Calculated density of states near the Fermi level, maximum atomic spin moment and distance to the site's neighbours of point defects in crystals that contain cobalt

Here we report calculated density of states near the Fermi level, maximum atomic spin moment and distance to the site's neighbours for 9 point defects in crystals that contain cobalt. All values come from PBEsol calculations run in GPAW.

\begin{tabular}{lrrrrr}
\hline
crystal & crystal structure & defect & DOS within 0.4 eV of the Fermi level (states/eV per atom) & max. spin moment of an atom (μB) & mean distance to neighbours (Å) \\
\hline
CaCo2As2 & I4/mmm & 10\% Cu & 0.662 & 0.610 & 2.3761 \\
Al4Co3Ir & P4/mmm & 16.7\% Mn & 0.513 & 0.668 & 2.4646 \\
FeCoB2 & Amm2 & 25\% Ni, +2\% biaxial strain in the (100) plane & 0.603 & 0.968 & 2.1490 \\
AlCoCu & P3m1 & 25\% Pt & 0.841 & 1.073 & 2.6219 \\
Co2AuSn & P-6m2 & 25\% Pd & 1.118 & 1.255 & 2.5555 \\
Co3Pd & P-6m2 & 25\% Pt & 0.975 & 1.805 & 2.6012 \\
CoNiPd & P-3m1 & 25\% Zn & 1.199 & 1.846 & 2.5925 \\
Co7Rh3 & P3m1 & 14.3\% Fe & 1.279 & 2.484 & 2.5359 \\
MnGaCo2 & Heusler & Zn-doped, cell of 32 atoms & 0.781 & 2.616 & 2.4745 \\
\hline
\end{tabular}

Broadly, where the density of states near the Fermi level is higher, the maximum atomic spin moment is larger too. Co2AuSn with 25% Pd and Zn-doped MnGaCo2 run against this pattern. Co2AuSn with 25% Pd has the higher density of states near the Fermi level (1.118 states/eV per atom vs. 0.781 states/eV per atom), and still its maximum atomic spin moment, 1.255 μB, is smaller than the 2.616 μB found for Zn-doped MnGaCo2. Zn-doped MnGaCo2 has the largest maximum atomic spin moment in the table, at 2.616 μB, and CaCo2As2 with 10% Cu has the smallest maximum atomic spin moment, at 0.610 μB.